**Calculated density and lattice parameter a of crystals with the fcc structure**

Here you will find 8 crystals with the fcc structure with their density and lattice parameter a, each value calculated using revPBE as implemented in VASP 6.6.1.

```
crystal  density (g/cm³)  a (Å)
Ba                  3.31   6.50
Pb                 10.54   5.07
Mg                  1.71   4.55
As                  6.34   4.28
Au                 17.90   4.18
Tc                 11.02   3.88
C                   2.68   3.10
B                   3.01   2.88
```

The lattice parameter a does not appear to depend in any clear way on the density for these crystals. Of all entries, Au has the highest density (17.90 g/cm³) and Mg has the lowest density (1.71 g/cm³). Bear in mind that volumes from revPBE tend to be a little too large, which makes the densities a little too low.